Computed Debye temperature and Young's modulus for a set of crystals of space group P4/mmm that contain nitrogen

Calculated values of Debye temperature and Young's modulus are given for 8 crystals of space group P4/mmm that contain nitrogen. All calculations were carried out in GPAW 26.7.0 at the PBEsol level.

| crystal | elastic Debye temperature (K) | Young's modulus (GPa) |
|---|---|---|
| TaPbNO2 | 450.7 | 287.3 |
| ScInN2 | 625.2 | 298.8 |
| BaTaNO2 | 535.0 | 327.2 |
| Sc5InN6 | 787.7 | 361.5 |
| ZrHfN2 | 577.6 | 417.6 |
| ZrTiN2 | 785.7 | 441.5 |
| TiVN2 | 896.3 | 470.3 |
| TiNbCN | 826.6 | 494.8 |

The lowest Young's modulus was calculated for TaPbNO2, 287.3 GPa, whereas TiNbCN reaches the highest Young's modulus in the set, 494.8 GPa. A broad positive relation between Young's modulus and Debye temperature is observed: a higher Young's modulus mostly goes with a higher Debye temperature. This does not hold for BaTaNO2 compared with ScInN2. With a higher Young's modulus, 327.2 GPa versus 298.8 GPa, BaTaNO2 nonetheless has a lower Debye temperature, 535.0 K versus 625.2 K.